Below you'll find band gaps for 8 crystals of four elements. These are calculated values. I used the unnamed code with HSE06+D3(BJ). All crystal structures come from an earlier relaxation with r2SCAN. The mean atomic mass isn't a calculated result. It follows from the formula.

```json
[
  {"crystal": "MgZn2CdS4", "structure": "P3m1", "band gap (eV)": 2.8, "mean atomic mass (u)": 49},
  {"crystal": "Ba2HfTiO6", "structure": "P4/mmm", "band gap (eV)": 3.3, "mean atomic mass (u)": 60},
  {"crystal": "Ba2ZrTiO6", "structure": "P4/mmm", "band gap (eV)": 3.7, "mean atomic mass (u)": 51},
  {"crystal": "KScTi2O6", "structure": "Amm2", "band gap (eV)": 4.0, "mean atomic mass (u)": 28},
  {"crystal": "Mg4HfTiO8", "structure": "C2/m", "band gap (eV)": 4.7, "mean atomic mass (u)": 32},
  {"crystal": "Mg4HfSnO8", "structure": "C2/m", "band gap (eV)": 4.8, "mean atomic mass (u)": 37},
  {"crystal": "KScZr2O6", "structure": "Amm2", "band gap (eV)": 5.1, "mean atomic mass (u)": 36},
  {"crystal": "KScHf2O6", "structure": "Amm2", "band gap (eV)": 5.2, "mean atomic mass (u)": 54}
]
```

I see no clear link between band gap and mean atomic mass in this table.